# Films with (110) faces: electron affinity, ionisation energy and band gap

All values in the table below are results of calculations with LDA in CP2K 2026.2. They give the electron affinity, ionisation energy and band gap of 10 films with (110) faces. The structures used here are those obtained earlier by relaxation with PBEsol.

```
crystal         crystal structure                     film  electron affinity (eV)  ionisation energy (eV)  band gap (eV)
GaB3P4C8(110)                   –  11 Å, Ga at the surface                    4.82                    5.04          0.215
Ge(110)                      Ia-3          7.4 Å, H-capped                    3.58                    4.17          0.592
Sc3In2N5(110)              I4/mmm                    6.8 Å                    3.73                    4.46          0.729
ScN(110)                rock salt                    6.3 Å                    2.98                    3.80          0.815
Pb3SeS2(110)               I4/mmm                   11.9 Å                    3.70                    4.66          0.961
MgSiP2(110)                 I-42d                   12.2 Å                    4.53                    5.68          1.143
La2YCu3O6(110)               C2/m                    7.2 Å                    2.04                    4.37          2.331
CsBrF(110)                 I4/mmm                    9.1 Å                    3.37                    5.86          2.493
Si2N2O(110)                     –    9 Å, N at the surface                    3.33                    7.17          3.839
KF(110)                 rock salt                   15.0 Å                    1.04                    5.90          4.862
```

With respect to the electron affinity, the extremes are GaB3P4C8(110) at 4.82 eV and KF(110) at 1.04 eV. A larger electron affinity goes, as a rule, with a smaller band gap. Of MgSiP2(110) and Ge(110), it is MgSiP2(110) that has the larger electron affinity (4.53 eV, against 3.58 eV for Ge(110)). Its band gap, however, is larger: 1.143 eV against 0.592 eV. Another case of this kind concerns CsBrF(110) and ScN(110). Although the electron affinity of CsBrF(110) (3.37 eV) is larger than that of ScN(110) (2.98 eV), the band gap of CsBrF(110), 2.493 eV, is larger than the 0.815 eV found for ScN(110).